# Calculated transverse speed of sound, elastic constant C13, refractive index and density of crystals of space group P-4m2

The following table holds calculated values of the transverse speed of sound, elastic constant C13, refractive index and density for 14 crystals of space group P-4m2. The calculations were done with PBEsol in VASP.

<table>
<tr><th>crystal</th><th>transverse speed of sound (km/s)</th><th>C13 (GPa)</th><th>long-wavelength refractive index</th><th>density (g/cm³)</th></tr>
<tr><td>MgZnO2</td><td>3.15</td><td>118.87</td><td>1.95</td><td>4.3</td></tr>
<tr><td>CsKMgTe2</td><td>1.36</td><td>15.11</td><td>2.22</td><td>3.7</td></tr>
<tr><td>MgZn3Se4</td><td>2.24</td><td>50.16</td><td>2.58</td><td>4.8</td></tr>
<tr><td>Mg2ZnCdTe4</td><td>1.74</td><td>34.63</td><td>2.66</td><td>4.8</td></tr>
<tr><td>ScInN2</td><td>2.90</td><td>122.43</td><td>2.62</td><td>5.3</td></tr>
<tr><td>Al2Ga3InN6</td><td>4.18</td><td>145.81</td><td>2.43</td><td>5.5</td></tr>
<tr><td>MgCdTe2</td><td>1.62</td><td>33.45</td><td>2.64</td><td>4.8</td></tr>
<tr><td>ScAl2Ga3N6</td><td>4.08</td><td>146.46</td><td>2.39</td><td>4.7</td></tr>
<tr><td>LiAl3As2Se2</td><td>2.63</td><td>36.74</td><td>2.64</td><td>3.6</td></tr>
<tr><td>Al2AsP</td><td>3.72</td><td>60.15</td><td>2.99</td><td>3.1</td></tr>
<tr><td>GaAlP2</td><td>3.89</td><td>63.11</td><td>3.08</td><td>3.2</td></tr>
<tr><td>GeSiC2</td><td>5.99</td><td>126.74</td><td>2.75</td><td>4.7</td></tr>
<tr><td>ScAlN2</td><td>4.15</td><td>144.11</td><td>2.44</td><td>3.4</td></tr>
<tr><td>Mg2ZnCdO4</td><td>2.70</td><td>111.70</td><td>2.05</td><td>4.7</td></tr>
</table>

- The elastic constant C13 and the transverse speed of sound broadly rise together: the crystals with a higher elastic constant C13 mostly have a higher transverse speed of sound.
- An exception is seen with ScInN2 and GaAlP2: ScInN2 has the higher elastic constant C13 (122.43 GPa against 63.11 GPa), yet its transverse speed of sound (2.90 km/s) is lower than that of GaAlP2 (3.89 km/s).
- Of all crystals listed, GeSiC2 has the highest transverse speed of sound, at 5.99 km/s, and CsKMgTe2 the lowest, at 1.36 km/s.
- The mean transverse speed of sound is 1.57 km/s among the 3 crystals that contain tellurium and 3.60 km/s among the others.